### Table: maximum shift of a host atom and gap between filled and empty levels, zinc interstitials

Below are 8 zinc interstitials with their maximum shift of a host atom and gap between filled and empty levels. All values were calculated in VASP at the PBE level.

```
crystal     crystal structure                             defect  max. shift of a host atom (Å)  gap between filled and empty levels (eV)
Mg3ZnO4                 P-6m2  Zn interstitial, cell of 33 atoms                           1.62                                     1.589
Mg3ZnS4                 Pm-3m  Zn interstitial, cell of 33 atoms                           1.09                                     0.093
MgZn5O6                  P3m1  Zn interstitial, cell of 37 atoms                           0.72                                     0.000
Mg2Zn2CdO5                R3m  Zn interstitial, cell of 31 atoms                           0.41                                     0.499
Zn3CdO4                 P-4m2  Zn interstitial, cell of 33 atoms                           0.38                                     0.000
ZnO               zinc blende  Zn interstitial, cell of 33 atoms                           0.20                                     0.000
ZnS                    P6_3mc  Zn interstitial, cell of 37 atoms                           0.14                                     0.741
ZnCdSeS                    Cm  Zn interstitial, cell of 37 atoms                           0.12                                     0.137
```

Plotted against the maximum shift of a host atom, the gap between filled and empty levels would show no clear pattern for these entries. The 4 crystals that contain magnesium have a mean maximum shift of a host atom of 0.96 Å, the others one of 0.21 Å.